## Computed band gap, ionisation energy and mean nearest-neighbour distance of sheets that contain oxygen

Each row of the table is one of 7 sheets that contain oxygen, and the columns give the band gap, ionisation energy and mean nearest-neighbour distance. All values come from calculations with r2SCAN, run in GPAW 26.7.0.

```
crystal  band gap (eV)  ionisation energy (eV)  mean nearest-neighbour distance (Å)
MgO              3.544                    5.19                               1.9855
VClO             0.222                    5.82                               2.1061
HfSnO3           3.829                    5.83                               2.0984
HfGeO3           3.139                    6.10                               2.0059
WO2              1.504                    6.55                               2.0345
HfO2             5.447                    8.26                               2.1000
SnO2             3.523                    8.72                               2.0862
```

Comparing the mean nearest-neighbour distance with the ionisation energy across the table, no clear pattern appears. VClO has the largest mean nearest-neighbour distance in this set, 2.1061 Å, while MgO has the smallest, 1.9855 Å. Although HfSnO3 and HfO2 are almost equal in mean nearest-neighbour distance (2.0984 Å against 2.1000 Å), the ionisation energy of HfSnO3 is 5.83 eV and that of HfO2 is 8.26 eV.